Crystals of space group Amm2: Fermi velocity, formation energy and mean nearest-neighbour distance

For 6 crystals of space group Amm2, the table gives the Fermi velocity, formation energy and mean nearest-neighbour distance as calculated with PBEsol in VASP. We obtain the mean atomic mass from the formula alone, not from the calculations.

| crystal | mean Fermi velocity (×10⁵ m/s) | formation energy (eV/atom) | mean nearest-neighbour distance (Å) | mean atomic mass (u) |
|---|---|---|---|---|
| LiAuCl2 | 5.65 | −0.777 | 2.57 | 68.7 |
| Ca2GaGe | 4.26 | −0.631 | 2.84 | 55.6 |
| BeCdTeSe | 4.19 | −0.157 | 2.51 | 82.0 |
| Zr2GaBi | 3.65 | −0.421 | 2.75 | 115.3 |
| ZrMnNi2 | 2.57 | −0.134 | 2.48 | 65.9 |
| LaTiCoAu | 2.44 | −0.164 | 2.48 | 110.7 |

The mean nearest-neighbour distance and the formation energy mostly move in opposite directions in this table. Compare Ca2GaGe and LiAuCl2. The mean nearest-neighbour distance of Ca2GaGe is larger, 2.84 Å against 2.57 Å, but its formation energy is higher: −0.631 eV/atom against −0.777 eV/atom.